The table lists the volume per atom, density of states near the Fermi level and formation energy of 10 crystals that contain platinum. All values come from calculations with revPBE in SIESTA.

| crystal | structure | volume per atom (Å³) | DOS within 0.2 eV of the Fermi level (states/eV per atom) | formation energy (eV/atom) |
|---|---|---|---|---|
| TiPtSi | F222 | 15.5 | 0.9 | -0.5839 |
| ZrTi2PtSi4 | Pm | 16.3 | 0.6 | -0.6036 |
| Ni2AuPtSi4 | Pm | 14.6 | 0.4 | -0.2730 |
| Ni2PtRuSi4 | Pm | 13.7 | 0.3 | -0.5307 |
| NiPt3Si4 | Pm | 14.8 | 0.3 | -0.5768 |
| Ni2PdPtSi4 | Pm | 14.0 | 0.3 | -0.4750 |
| Co2Pt2Si3Ge | Pm | 14.2 | 0.3 | -0.4567 |
| PdPt3Si4 | Pm | 15.5 | 0.3 | -0.5734 |
| Pt4Si3Ge | Pm | 16.1 | 0.2 | -0.5770 |
| Al3NiPt | P3m1 | 15.4 | 0.2 | -0.7507 |

A higher formation energy generally goes along with a smaller volume per atom in this table, although the trend is not strict. Ni2AuPtSi4 runs against this trend. Its formation energy is higher than that of Ni2PtRuSi4 (-0.2730 eV/atom against -0.5307 eV/atom), yet its volume per atom is larger (14.6 Å³ against 13.7 Å³).

Calculations of this kind do not show whether all of these crystals can be made. Some of them exist only on paper.